Below are the work function, surface energy, mean nearest-neighbour distance and density of states near the Fermi level of 10 films that contain tantalum. All values come from PBE calculations run in GPAW.

| crystal | crystal structure | film | work function (eV) | surface energy (J/m²) | mean nearest-neighbour distance (Å) | DOS within 0.2 eV of the Fermi level (states/eV per atom) |
|---|---|---|---|---|---|---|
| ZrTaC2(110) | P4/mmm | 6.9 Å | 3.30 | 1.5 | 2.233 | 0.29 |
| Ti2TaC3(010) | Immm | 4.4 Å | 3.56 | 1.8 | 2.136 | 0.39 |
| TiTaO4(100) | I-4m2 | 7.9 Å | 3.59 | 0.7 | 1.914 | 0.42 |
| Ta2VSi6(001) | C222 | 19.6 Å | 4.04 | 2.3 | 2.543 | 0.63 |
| Ta2NbGe6(001) | C222 | 20.4 Å | 4.37 | 1.7 | 2.641 | 0.57 |
| Ta2CoMo(110) | Heusler | 6.7 Å | 4.60 | 2.5 | 2.653 | 1.01 |
| TaSiAs(100) | P4/nmm | 5.3 Å | 4.68 | 2.0 | 2.604 | 0.85 |
| TaCo3(111) | Cu3Au type | 4.2 Å | 4.74 | 2.6 | 2.450 | 1.97 |
| Ta2NbCo9(0001) | P-3m1 | 12.6 Å | 4.90 | 2.7 | 2.521 | 1.38 |
| TaVSe4(010) | Cmmm | 8.9 Å | 5.09 | 0.1 | 2.475 | 0.69 |

The largest work function in the table belongs to TaVSe4(010), at 5.09 eV, and the smallest to ZrTaC2(110), at 3.30 eV. Crystals with a higher density of states near the Fermi level mostly have a larger work function as well, though not in every case. For Ta2CoMo(110) and TaVSe4(010), things go the other way: Ta2CoMo(110) leads in density of states near the Fermi level with 1.01 states/eV per atom against 0.69 states/eV per atom, but its work function is smaller, at 4.60 eV compared with 5.09 eV. Of the crystals listed, 3 contain cobalt. Their mean work function is 4.75 eV, while the remaining ones average 4.09 eV.